For 14 crystals that contain fluorine, we calculated the effective electron masses with r2SCAN+D3(BJ), running GPAW. Here is what came out. The mean atomic mass is given by the formula of each crystal and is not an output of the calculations.

| crystal | structure | mean atomic mass (u) | electron mass (mₑ) |
|---|---|---|---|
| AsF5 | P6_3/mmc | 28 | 0.86 |
| SbF5 | P6_3/mmc | 36 | 0.77 |
| Cs2SnF6 | Fm-3m | 55 | 0.67 |
| PbF4 | I4/mmm | 57 | 0.67 |
| AuBiF4 | Cmmm | 80 | 0.66 |
| ScH4NF4 | I4/mcm | 14 | 0.59 |
| SnF4 | I4/mmm | 39 | 0.57 |
| AlF3 | ReO3 type | 21 | 0.57 |
| K2SiF6 | Fm-3m | 24 | 0.56 |
| RbBe2BO3F2 | R32 | 22 | 0.54 |
| CsNaF2 | P4/mmm | 48 | 0.53 |
| Cs2SiF6 | Fm-3m | 45 | 0.51 |
| Cs2CdCl2F2 | P4/mmm | 70 | 0.49 |
| K2CdI2F2 | P4/mmm | 69 | 0.40 |

The effective electron mass is largest for AsF5 and smallest for K2CdI2F2, with values of 0.86 mₑ and 0.40 mₑ. Knowing the effective electron mass of a crystal in this table tells us little about its mean atomic mass.